The table lists the density and bulk modulus of 9 crystals that contain platinum, calculated with SevenNet-0 in SevenNet. Some of these crystals exist only on paper, and calculations of this kind cannot show whether all of them can be made.

\begin{tabular}{lrr}
\hline
crystal & density (g/cm³) & bulk modulus (GPa) \\
\hline
CoNi2PtSi8 (Cm) & 5.94 & 154 \\
Zr6ZnPt (Pm-3) & 8.17 & 101 \\
Al6Co2Pt2RhRu (I4mm) & 9.10 & 189 \\
Co2Ni2PdPt3 (Pmm2) & 14.34 & 213 \\
FeNiPdPt (Pmmm) & 12.75 & 146 \\
PdPt3 (Cu3Au type) & 18.36 & 213 \\
TaAg2Pt2 (Cm) & 15.77 & 190 \\
La2GaPt2As (Imm2) & 9.73 & 94 \\
NiCu2Pt (C2/m) & 12.43 & 194 \\
\hline
\end{tabular}

Crystals with a higher density tend to have a higher bulk modulus as well. A counterexample is La2GaPt2As, whose density of 9.73 g/cm³ is higher than the 5.94 g/cm³ of CoNi2PtSi8, while its bulk modulus, 94 GPa, is lower than the 154 GPa found for CoNi2PtSi8. Among the crystals, 3 contain palladium. Their mean density is 15.15 g/cm³, that of the others 10.19 g/cm³.